Table of minimum direct gap, electron affinity and ionisation energy for films with (11-20) faces that contain phosphorus

This table reports calculated minimum direct gap, electron affinity and ionisation energy for 11 films with (11-20) faces that contain phosphorus. The calculations were made with LDA in VASP. All structures had first been relaxed using PBEsol.

```
crystal            crystal structure    film  minimum direct gap (eV)  electron affinity (eV)  ionisation energy (eV)
NaLi5P2(11-20)                  P3m1  10.8 Å                    1.138                    2.49                    3.63
AlGaPN(11-20)                   P3m1   3.5 Å                    2.451                    3.39                    5.84
TlSbPBr(11-20)                   R3m   4.0 Å                    1.148                    3.87                    4.89
AlP(11-20)                  wurtzite   9.7 Å                    1.829                    4.18                    5.96
AlIn2AsP2(11-20)                P3m1   8.2 Å                    1.359                    4.27                    5.45
InBP2(11-20)                     R3m   5.4 Å                    0.441                    4.33                    4.51
AlGa2In2P5(11-20)                R3m   7.9 Å                    1.581                    4.35                    5.56
AlInP2(11-20)                    R3m   8.0 Å                    1.672                    4.36                    5.71
Ga4InP5(11-20)                   R3m   7.8 Å                    1.573                    4.38                    5.50
Al3AsP2(11-20)                  P3m1   7.8 Å                    1.364                    4.60                    5.78
Al2AsP(11-20)                    R3m  15.8 Å                    1.446                    4.66                    5.65
```

The minimum direct gap ranges from 0.441 eV for InBP2(11-20) to 2.451 eV for AlGaPN(11-20). As a tendency, the minimum direct gap and the ionisation energy rise together: the crystals whose minimum direct gap is larger are mostly those whose ionisation energy is higher.

The tendency does not hold for AlGa2In2P5(11-20) and Al3AsP2(11-20). The minimum direct gap is 1.581 eV for AlGa2In2P5(11-20) and 1.364 eV for Al3AsP2(11-20), so it is larger for AlGa2In2P5(11-20), whereas the ionisation energy of AlGa2In2P5(11-20) (5.56 eV) is lower than that of Al3AsP2(11-20) (5.78 eV). Of the crystals in the table, 7 contain aluminium. Their mean minimum direct gap is 1.672 eV, compared with 1.075 eV for the remaining ones.